Calculated density and mean nearest-neighbour distance of crystals that contain rubidium

Values of density and mean nearest-neighbour distance for 10 crystals that contain rubidium are given below. They were calculated with SevenNet at the SevenNet-l3i5 level. Mean atomic mass comes from the chemical formula, not from the calculations.

| crystal | density (g/cm³) | mean nearest-neighbour distance (Å) | mean atomic mass (u) |
|---|---|---|---|
| CsRb3ICl3 (Pm-3m) | 3.0 | 3.521 | 77.82 |
| Rb3Na2Br5 (I4/mmm) | 3.1 | 3.199 | 70.19 |
| Cs2RbBr3 (I4/mmm) | 3.4 | 3.584 | 98.50 |
| RbSrCO3F (P-6m2) | 3.5 | 1.867 | 36.01 |
| RbF (rock salt) | 3.7 | 2.872 | 52.23 |
| Rb2TeI6 (Fm-3m) | 4.2 | 3.247 | 117.77 |
| RbScO2 (P6_3/mmc) | 4.5 | 2.353 | 40.61 |
| RbLuMg4Sb4 (P2/m) | 4.7 | 2.945 | 84.47 |
| RbLaZr2O6 (P4/mmm) | 5.7 | 2.259 | 50.28 |
| RbLiTa2O6 (R3m) | 6.9 | 2.030 | 55.03 |

Of all crystals listed, Cs2RbBr3 has the largest mean nearest-neighbour distance (3.584 Å) and RbSrCO3F the smallest (1.867 Å). In most cases, the crystal with the higher mean atomic mass also has the larger mean nearest-neighbour distance. RbLiTa2O6 and RbScO2 go against this tendency. RbLiTa2O6 has the higher mean atomic mass of the two (55.03 u against 40.61 u). Yet its mean nearest-neighbour distance is smaller: 2.030 Å against 2.353 Å.